**Gallium-doped crystals: distance to the site's neighbours and substitution energy**

The table lists the distance to the site's neighbours and substitution energy of 17 gallium-doped crystals. All values were calculated with PBEsol in the unnamed code.

| crystal | crystal structure | defect | mean distance to neighbours (Å) | substitution energy (eV) |
|---|---|---|---|---|
| ThIr | Cmcm | Ga-doped, cell of 24 atoms | 3.030 | 0.94 |
| Al3Pt2 | P-3m1 | Ga-doped, −0.8% biaxial strain in the (0001) plane, cell of 45 atoms | 2.799 | 0.61 |
| Al3Cu | C2/m | Ga-doped, cell of 36 atoms | 2.788 | 0.04 |
| Ti2SiGe | P2/m | Ga-doped, +1.5% biaxial strain in the (001) plane, cell of 24 atoms | 2.787 | 0.00 |
| AlCu | C2/m | Ga-doped, cell of 30 atoms | 2.720 | 0.21 |
| MoSiGe | I4mm | Ga-doped, cell of 27 atoms | 2.682 | 0.51 |
| SiGe4Sn5 | R3m | Ga-doped, cell of 30 atoms | 2.600 | −0.19 |
| Co | hcp | Ga-doped, cell of 36 atoms | 2.489 | −0.53 |
| Zn3CdSe4 | P-43m | Ga-doped, cell of 32 atoms | 2.484 | 1.00 |
| Si3Ge | Cm | Ga-doped, cell of 24 atoms | 2.396 | 0.45 |
| Si2Ge | P-3m1 | Ga-doped, −1.2% biaxial strain in the (0001) plane, cell of 54 atoms | 2.374 | 0.29 |
| YSi2 | I4_1/amd | Ga-doped, cell of 54 atoms | 2.372 | −0.24 |
| Cr3Ge2 | P-6m2 | Ga-doped, cell of 30 atoms | 2.348 | 0.17 |
| TaC | rock salt | Ga-doped, cell of 54 atoms | 2.198 | 3.75 |
| NaAlO2 | R-3m | Ga-doped, cell of 64 atoms | 1.999 | 2.91 |
| RbKAl2F8 | Cmmm | Ga-doped, cell of 24 atoms | 1.888 | 3.73 |
| MgZn7O8 | Amm2 | Ga-doped, cell of 32 atoms | 1.887 | −0.36 |

Knowing the distance to the site's neighbours of a crystal in this table does not help predict its substitution energy. In distance to the site's neighbours, Ga-doped RbKAl2F8 and Ga-doped MgZn7O8 are almost the same, with 1.888 Å and 1.887 Å. In substitution energy, they differ markedly, with 3.73 eV and −0.36 eV. Defect energies are given for neutral defects. The reference for exchanged atoms is the pure elements.